**Survey of crystals that contain manganese with respect to maximum atomic spin moment and volume per atom**

Listed below are 7 crystals that contain manganese together with their maximum atomic spin moment and volume per atom. Each value is the result of a HISS calculation performed in the unnamed plane-wave code.

| crystal | structure | max. spin moment of an atom (μB) | volume per atom (Å³) |
|---|---|---|---|
| Mn3Cd2Re3Ge4 | Cmmm | 4.2 | 17.966 |
| MnAlCu2 | Heusler | 4.4 | 13.715 |
| KNaMnCl6 | P312 | 3.3 | 28.868 |
| KLiMnCl6 | P312 | 3.3 | 26.501 |
| MnO | wurtzite | 4.3 | 13.608 |
| MnRu5Sn6 | C2/m | 4.2 | 19.484 |
| MnCd2Re5Ge4 | Cmmm | 4.3 | 17.804 |

No crystal in the table exceeds the volume per atom of KNaMnCl6, which is 28.868 Å³, and none falls below that of MnO, which is 13.608 Å³. Crystals with a larger maximum atomic spin moment tend to have a smaller volume per atom, although the relation is not strict. One departure from the trend concerns MnAlCu2 and MnO. With a maximum atomic spin moment of 4.4 μB, MnAlCu2 lies above MnO at 4.3 μB, but its volume per atom, 13.715 Å³, is larger than that of MnO, 13.608 Å³.